# A look at substitution energy and maximum atomic spin moment in point defects in crystals that contain zinc

Here are 7 point defects in crystals that contain zinc, each with its substitution energy and maximum atomic spin moment. The numbers come from calculations with PBE, run in CP2K.

\begin{tabular}{lrrrr}
\hline
crystal & crystal structure & defect & substitution energy (eV) & max. spin moment of an atom (μB) \\
\hline
MgZnO2 & P-6m2 & N-doped, cell of 32 atoms & 5.19 & 0.51 \\
InGaZnO4 & R3m & N-doped, cell of 28 atoms & 4.79 & 0.63 \\
ScZnInO4 & Imma & Mn-doped, cell of 28 atoms & 4.61 & 3.88 \\
Zn2SiO4 & I-42d & Au-doped, cell of 28 atoms & 4.58 & 0.48 \\
Mg3ZnO4 & C2/m & Cu-doped, cell of 32 atoms & 1.64 & 0.72 \\
ZnWO4 & P2/c & Ta-doped, cell of 24 atoms & -0.15 & 0.14 \\
ZnSb2O4 & P4\_2/mbc & Mn-doped, cell of 28 atoms & -0.41 & 4.75 \\
\hline
\end{tabular}

The maximum atomic spin moment spans a range from 0.14 μB for Ta-doped ZnWO4 to 4.75 μB for Mn-doped ZnSb2O4. Knowing the maximum atomic spin moment of a crystal here says little about its substitution energy.